# Comparing change in volume per atom, substitution energy and distance to the site's neighbours in arsenic-doped crystals

Here we look at 11 arsenic-doped crystals. For each one, the table gives the change in volume per atom, substitution energy and distance to the site's neighbours, calculated with r2SCAN+D3(BJ) using the unnamed plane-wave code.

| crystal | crystal structure | defect | change in volume (%) | substitution energy (eV) | mean distance to neighbours (Å) |
|---|---|---|---|---|---|
| In2Si2O7 | Fd-3m | As-doped, cell of 44 atoms | 5.0 | 9.7 | 2.345 |
| Zn2PN3 | Cmc2_1 | As-doped, cell of 36 atoms | 4.5 | 3.5 | 2.120 |
| YN | rock salt | As-doped, cell of 54 atoms | 2.4 | 3.2 | 2.628 |
| Hf2PtS6 | P-3m1 | As-doped, cell of 36 atoms | −1.1 | 3.1 | 2.638 |
| ZrHf2S6 | P-3m1 | As-doped, cell of 36 atoms | −0.3 | 3.0 | 2.695 |
| CdCu2SiS4 | Pmn2_1 | As-doped, cell of 32 atoms | 1.1 | 1.9 | 2.386 |
| Cu2ZnSnSe4 | I-4 | As-doped, cell of 40 atoms | −0.5 | 1.6 | 2.530 |
| Bi2Te3 | R-3m | As-doped, cell of 35 atoms | −2.1 | 1.2 | 2.817 |
| Ge3Sn | Pmn2_1 | As-doped, cell of 32 atoms | −0.7 | 0.3 | 2.527 |
| BaSi2 | P4_332 | As-doped, cell of 24 atoms | 1.1 | −0.4 | 2.581 |
| Mg2InSbN4 | Pmn2_1 | As-doped, cell of 32 atoms | −2.1 | −0.5 | 1.817 |

- The substitution energy spans a range from −0.5 eV for As-doped Mg2InSbN4 up to 9.7 eV for As-doped In2Si2O7. These are the lowest and highest values in the table.
- There is a tendency in the table: where the change in volume per atom is larger, the substitution energy is usually higher as well. It is a tendency, not a strict law, so some crystals may not follow it.
- As-doped BaSi2 does not follow this pattern. Its change in volume per atom of 1.1 % is larger than the −1.1 % of As-doped Hf2PtS6, yet its substitution energy, −0.4 eV, is lower than that of As-doped Hf2PtS6 (3.1 eV).

All defects in this section are neutral. Their energies refer to atoms being exchanged with the pure elements.